### Table of densities of states near the Fermi level for crystals that contain bismuth

The following values of densities of states near the Fermi level for 7 crystals that contain bismuth are calculated, not measured. The calculations used PBE as implemented in GPAW 26.7.0. The crystal structures were relaxed beforehand with PBEsol. Mean atomic masses are taken from the chemical formula rather than from the calculations.

```
crystal      structure  DOS within 0.2 eV of the Fermi level (states/eV per atom)  mean atomic mass (u)
LiGa3Hg3Bi        P4mm                                                       0.38                 128.4
PdBi2             P31m                                                       0.43                 174.8
Nb6AlBi           Pm-3                                                       1.28                  99.2
BeGeBi2           P3m1                                                       0.17                 124.9
Pd3Bi2Te2         R-3m                                                       0.40                 141.8
Ga2AuBi3        P6/mmm                                                       0.48                 160.6
Hf3Ru3BiAsP        P-6                                                       0.45                 128.2
```

Within this set, the density of states near the Fermi level and the mean atomic mass vary largely independently of each other. Nb6AlBi has the highest density of states near the Fermi level in the table, at 1.28 states/eV per atom, while BeGeBi2 has the lowest, at 0.17 states/eV per atom.